**Calculated lattice parameter a and density of crystals of the Cu3Au type**

Calculations with PBE in VASP 6.6.1 gave the lattice parameter a and density shown here. The table contains 13 crystals of the Cu3Au type.

```
crystal  a (Å)  density (g/cm³)
CsTl3    5.408             7.83
ZrV3     4.017             6.25
Zr3Si    4.306             6.26
MnHg3    4.245            14.26
Sc3Mo    4.377             4.57
CaZr3    4.654             5.17
Sn3S     4.677             6.30
Ta3S     4.090            13.96
Tl3Mo    4.534            12.63
CsNi3    4.078             7.57
NiGe3    4.040             6.97
PtSb3    4.552             9.87
RbAg3    4.684             6.61
```

Knowing the density of a crystal here gives no clear hint about its lattice parameter a. The largest value of the lattice parameter a is 5.408 Å, for CsTl3. The smallest is 4.017 Å, for ZrV3.